### Crystals of the ReO3 type: calculated mean nearest-neighbour distance, band gap and Fermi velocity

Calculated values of the mean nearest-neighbour distance, band gap and Fermi velocity are presented for 6 crystals of the ReO3 type. The calculations were carried out with GPAW 26.7.0 at the PBE level.

\begin{tabular}{lrrr}
\hline
crystal & mean nearest-neighbour distance (Å) & band gap (eV) & mean Fermi velocity (×10⁵ m/s) \\
\hline
WSe3 & 2.471 & 0.00 & 5.6 \\
MoSe3 & 2.472 & 0.00 & 5.4 \\
MoS3 & 2.341 & 0.00 & 5.2 \\
WS3 & 2.342 & 0.00 & 5.1 \\
CoF3 & 1.913 & 0.00 & 2.0 \\
MoO3 & 1.907 & 0.00 & 1.9 \\
\hline
\end{tabular}

MoSe3 shows the largest mean nearest-neighbour distance of the set (2.472 Å). At the other end lies MoO3, with 1.907 Å. In broad terms, the mean nearest-neighbour distance tends to be larger where the Fermi velocity is higher. Comparing WSe3 with MoSe3 illustrates a departure from the trend. With a Fermi velocity of 5.6 ×10⁵ m/s against 5.4 ×10⁵ m/s, WSe3 might be expected to follow the pattern, yet its mean nearest-neighbour distance of 2.471 Å is smaller than the 2.472 Å found for MoSe3. For MoO3 1.907 Å, MoS3 2.341 Å, MoSe3 2.472 Å, where one element moves down its group while the rest of the composition is unchanged, each step raises the mean nearest-neighbour distance.